Minimum optical phonon frequency, maximum zone-centre phonon frequency without LO shift and mean nearest-neighbour distance of crystals that contain hafnium

The table lists minimum optical phonon frequency, maximum zone-centre phonon frequency without LO shift and mean nearest-neighbour distance for 13 crystals that contain hafnium, calculated with PET-OMAD-S in UPET 0.3.1. The mean atomic mass requires no calculation, only the formula.

| crystal | structure | min. optical phonon at Γ (cm⁻¹) | max. phonon at Γ, no LO shift (cm⁻¹) | mean atomic mass (u) | mean nearest-neighbour distance (Å) |
|---|---|---|---|---|---|
| HfTi2N3 | I4/mmm | 154 | 599.38 | 53 | 2.0897 |
| ZrHfO4 | Pc | 100 | 707.42 | 56 | 2.0596 |
| HfTiW2O8 | Cmm2 | 108 | 755.58 | 60 | 1.9718 |
| HfAlRu3N3 | P-6m2 | -75 | 636.64 | 69 | 2.1353 |
| ZrHf4C5 | R-3m | 81 | 665.51 | 87 | 2.3070 |
| HfTaVC2 | R3m | 99 | 665.91 | 87 | 2.1473 |
| Hf2SiC | Pmc2_1 | 105 | 460.45 | 99 | 2.3144 |
| HfW3Si4 | Pmm2 | 52 | 442.67 | 105 | 2.5230 |
| HfAuSiP | P4/nmm | -79 | 303.69 | 109 | 2.6486 |
| HfNb3 | P-6m2 | -88 | 216.38 | 114 | 2.9625 |
| HfWSi | Pnma | 100 | 413.04 | 130 | 2.5721 |
| ZrHf | WC type | 77 | 141.58 | 135 | 3.1193 |
| HfAu | P4/nmm | 95 | 151.73 | 188 | 2.8270 |

A larger mean nearest-neighbour distance tends to go with a lower maximum zone-centre phonon frequency without LO shift, with some exceptions. The trend does not hold for ZrHf4C5 and HfTi2N3. ZrHf4C5 has the larger mean nearest-neighbour distance, 2.3070 Å against 2.0897 Å, but its maximum zone-centre phonon frequency without LO shift is higher, 665.51 cm⁻¹ against 599.38 cm⁻¹. ZrHf has the largest mean nearest-neighbour distance (3.1193 Å), HfTiW2O8 the smallest mean nearest-neighbour distance (1.9718 Å). In the table, a negative value stands for an imaginary frequency. Such a frequency shows that the structure is unstable in the given form.